The table below lists the work function and mean nearest-neighbour distance of 15 sheets that contain zirconium, which I calculated with PBE in VASP.

```
crystal	work function (eV)	mean nearest-neighbour distance (Å)
ZrSnBi2Br2	4.33	2.92
Zr2HfTiTe8	4.87	2.85
ZrGeBi2Br2	4.29	2.84
Zr2Hf2Te5Se3	4.89	2.77
ZrHfSn2Se8	5.87	2.71
ZrHfNbSe6	5.13	2.65
Zr2TeSeS2	4.97	2.65
ZrHfTaSe6	4.99	2.64
ZrTaSe4	4.92	2.63
ZrHfTa2Se8	4.85	2.63
ZrHfVSe6	5.50	2.59
ZrTaSnS6	5.59	2.51
ZrWSe2S2	5.08	2.51
ZrWS4	6.03	2.46
ZrTiV2S8	5.79	2.40
```

- Sorting by mean nearest-neighbour distance roughly reverses the order by work function, since larger mean nearest-neighbour distances tend to come with smaller work functions.
- ZrHfSn2Se8 and ZrWSe2S2 go against this. ZrHfSn2Se8 has the larger mean nearest-neighbour distance of the two, 2.71 Å compared with 2.51 Å, but its work function, 5.87 eV, is larger than the 5.08 eV of ZrWSe2S2.
- ZrWS4 has the largest work function in the table, 6.03 eV, and ZrGeBi2Br2 has the smallest work function, 4.29 eV.
- Averaged over the 5 crystals that contain sulfur, the work function is 5.49 eV. For the rest it is 4.96 eV.